**Values of outward shift of the neighbours, density of states near the Fermi level, defect formation energy and maximum shift of a host atom in silicon vacancies in crystals that contain carbon**

The table lists the outward shift of the neighbours, density of states near the Fermi level, defect formation energy and maximum shift of a host atom of 14 silicon vacancies in crystals that contain carbon, calculated with PBEsol in VASP.

<table>
<tr><th>crystal</th><th>crystal structure</th><th>defect</th><th>mean outward shift of neighbours (Å)</th><th>DOS within 0.4 eV of the Fermi level (states/eV per atom)</th><th>defect formation energy (eV)</th><th>max. shift of a host atom (Å)</th></tr>
<tr><td>Si4GeSnC4</td><td>R3m</td><td>Si vacancy (site 3 of 4), cell of 29 atoms</td><td>-0.004</td><td>0.11</td><td>-1.246</td><td>2.9</td></tr>
<tr><td>Si3C</td><td>P-4m2</td><td>Si vacancy (next to 4 Si), cell of 31 atoms</td><td>-0.247</td><td>0.12</td><td>-1.004</td><td>0.4</td></tr>
<tr><td>Si4SnC</td><td>Imm2</td><td>Si vacancy (site 2 of 4), cell of 29 atoms</td><td>-0.361</td><td>0.14</td><td>-0.423</td><td>0.5</td></tr>
<tr><td>Si4C</td><td>R3m</td><td>Si vacancy (site 1 of 8), cell of 29 atoms</td><td>-0.481</td><td>0.20</td><td>0.192</td><td>0.5</td></tr>
<tr><td>Si4GeC</td><td>Imm2</td><td>Si vacancy (site 1 of 4), cell of 29 atoms</td><td>-0.432</td><td>0.07</td><td>0.843</td><td>0.5</td></tr>
<tr><td>Si4GeC3</td><td>Pm</td><td>Si vacancy (site 4 of 8), cell of 31 atoms</td><td>0.093</td><td>0.14</td><td>0.960</td><td>0.4</td></tr>
<tr><td>Si6GeC3</td><td>Cm</td><td>Si vacancy (site 5 of 6), cell of 29 atoms</td><td>0.019</td><td>0.15</td><td>1.254</td><td>0.6</td></tr>
<tr><td>Si3Ge2C</td><td>P3m1</td><td>Si vacancy (next to 1 C), cell of 23 atoms</td><td>0.205</td><td>0.24</td><td>1.645</td><td>0.4</td></tr>
<tr><td>Ti3SiC2</td><td>P6_3/mmc</td><td>Si vacancy, cell of 47 atoms</td><td>-0.003</td><td>0.35</td><td>2.458</td><td>0.1</td></tr>
<tr><td>Si11C</td><td>Cm</td><td>Si vacancy (site 2 of 11), cell of 35 atoms</td><td>-0.387</td><td>0.16</td><td>2.462</td><td>0.7</td></tr>
<tr><td>NbSiC2</td><td>P6_3mc</td><td>Si vacancy, cell of 31 atoms</td><td>0.184</td><td>0.38</td><td>4.561</td><td>0.2</td></tr>
<tr><td>Ta2Si3C5</td><td>R3m</td><td>Si vacancy (site 1 of 3), cell of 39 atoms</td><td>0.175</td><td>0.30</td><td>4.601</td><td>0.2</td></tr>
<tr><td>Si5GeSnC5</td><td>P3m1</td><td>Si vacancy (site 3 of 5), cell of 35 atoms</td><td>0.369</td><td>0.16</td><td>5.033</td><td>0.4</td></tr>
<tr><td>TaSiC2</td><td>P3m1</td><td>Si vacancy (site 4 of 4), cell of 47 atoms</td><td>0.287</td><td>0.33</td><td>7.202</td><td>0.3</td></tr>
</table>

The defect formation energy ranges from -1.246 eV for the Si vacancy in Si4GeSnC4 to 7.202 eV for the Si vacancy in TaSiC2. On the whole, the density of states near the Fermi level increases with the defect formation energy, though the trend admits exceptions. One departure from the trend concerns the Si vacancy in Si5GeSnC5 and the Si vacancy in Ti3SiC2. The defect formation energy is 5.033 eV for the Si vacancy in Si5GeSnC5 and 2.458 eV for the Si vacancy in Ti3SiC2, while the density of states near the Fermi level is 0.16 states/eV per atom and 0.35 states/eV per atom respectively, so the density of states near the Fermi level of the Si vacancy in Si5GeSnC5 is lower. The Si vacancy in Si6GeC3 is a further exception when compared with the Si vacancy in Si4C. Its defect formation energy is higher, 1.254 eV versus 0.192 eV, but its density of states near the Fermi level is lower, 0.15 states/eV per atom versus 0.20 states/eV per atom. Although their defect formation energy is almost equal (2.458 eV for the Si vacancy in Ti3SiC2, 2.462 eV for the Si vacancy in Si11C), the two crystals differ markedly in density of states near the Fermi level, with 0.35 states/eV per atom and 0.16 states/eV per atom. The defects considered carry no charge, and the reference for their energies is exchange of atoms with the pure elements.